## Results for crystals that contain indium: density and volume per atom

For 15 crystals that contain indium, the table lists density and volume per atom. These are calculated values, obtained with PET-MAD-S 1.6 in UPET 0.3.1.

| crystal | structure | density (g/cm³) | volume per atom (Å³) |
|---|---|---|---|
| HfInN2 | P4/nmm | 10.88 | 12.3 |
| InCo2Sb | P2_1 | 9.61 | 15.3 |
| LiIn2Ag2 | R-3m | 7.78 | 19.3 |
| InOF | R-3m | 7.01 | 11.8 |
| ScIn5N6 | Cm | 6.31 | 15.4 |
| Ga3InC3 | P-6m2 | 6.01 | 14.2 |
| InP | rock salt | 5.85 | 20.7 |
| GaIn3P4 | I422 | 5.65 | 19.8 |
| In3CuAs2Se2 | P-4m2 | 5.62 | 26.4 |
| GaIn4Sb3As2 | Cm | 5.58 | 31.1 |
| GaIn7As4P4 | Pmm2 | 5.12 | 26.3 |
| GaIn2AsP2 | Imm2 | 4.89 | 24.7 |
| Al2In2BAs5 | R3m | 4.80 | 23.2 |
| InBP2 | P-4m2 | 4.37 | 17.8 |
| Ga3InP4 | Cm | 4.32 | 21.5 |

In most cases a larger volume per atom goes with a lower density, although there are exceptions. There are exceptions, such as In3CuAs2Se2 compared with InBP2. The volume per atom is larger for In3CuAs2Se2, at 26.4 Å³ rather than 17.8 Å³, and yet the density is higher, at 5.62 g/cm³ rather than 4.37 g/cm³. The higher density of In3CuAs2Se2 despite its larger volume per atom comes down to atomic mass. Its atoms average 89 u, while those of InBP2 average 47 u.